**Calculated minimum direct gaps of crystals that contain oxygen**

Listed are 11 crystals that contain oxygen and their minimum direct gaps. The calculations used mBJ and were carried out in VASP. The structures were relaxed with a different method, PBEsol, before these calculations. The mean atomic mass is not a calculated result. It follows from the chemical formula.

| crystal | structure | minimum direct gap (eV) | mean atomic mass (u) |
|---|---|---|---|
| Lu2HfSiO7 | Cm | 6.887 | 60.8 |
| BaCu2O2 | I4_1/amd | 1.594 | 59.3 |
| SrZr2PbO6 | I-42m | 4.291 | 57.3 |
| HfSn3O8 | P2 | 3.859 | 55.2 |
| Ta3VO10 | P-4 | 3.171 | 53.8 |
| Zr2HfTiO8 | I-42m | 4.597 | 44.7 |
| Y2GeO5 | C2/c | 6.429 | 41.3 |
| CdPO3 | R3 | 3.100 | 38.3 |
| MgZn3O4 | P3m1 | 2.975 | 35.6 |
| Na4SnO4 | P-1 | 4.911 | 30.5 |
| NaAgH2O2 | Pma2 | 2.998 | 27.5 |

Sorted by mean atomic mass, the crystals show no orderly pattern in their minimum direct gaps. Among these crystals, Lu2HfSiO7 has the largest minimum direct gap (6.887 eV) and BaCu2O2 the smallest minimum direct gap (1.594 eV). Taken as a group, the 3 crystals that contain hafnium have a mean minimum direct gap of 5.114 eV. The remaining crystals have a mean of 3.684 eV.